Crystals of space group Amm2: densities of states near the Fermi level

For 12 crystals of space group Amm2, densities of states near the Fermi level were computed with HSE06, using the unnamed plane-wave code, and are collected below. Before these calculations, all crystal structures had been relaxed with r2SCAN. Mean atomic mass comes from the chemical formula, not from the calculations. Some of these crystals exist only on paper, and the calculations here do not show which of them can be made.

```
crystal    mean atomic mass (u)  DOS within 0.2 eV of the Fermi level (states/eV per atom)
NbW2CN2                   83.44                                                       0.32
TaWSi2Ge2                 94.37                                                       0.21
La2AlSi                   83.22                                                       0.72
Ti3Nb3Si4                 53.47                                                       0.27
Co5RhMo2                  73.68                                                       0.52
Ag5RhMo2                 104.27                                                       0.65
V2Si3Ge                   43.13                                                       0.34
WMoSi2Ge2                 80.20                                                       0.06
VW2CN2                    76.44                                                       0.30
TaW2CN2                   98.11                                                       0.32
ZrV3CN3                   37.26                                                       0.24
ZrNb3CN3                  53.00                                                       0.23
```

Plotted against each other, density of states near the Fermi level and mean atomic mass scatter without a clear trend in this set. Those that contain germanium, 3 in number, average a density of states near the Fermi level of 0.20 states/eV per atom. For the other crystals the mean is 0.40 states/eV per atom. Looking down the density of states near the Fermi level column, the values run from 0.06 states/eV per atom for WMoSi2Ge2 to 0.72 states/eV per atom for La2AlSi.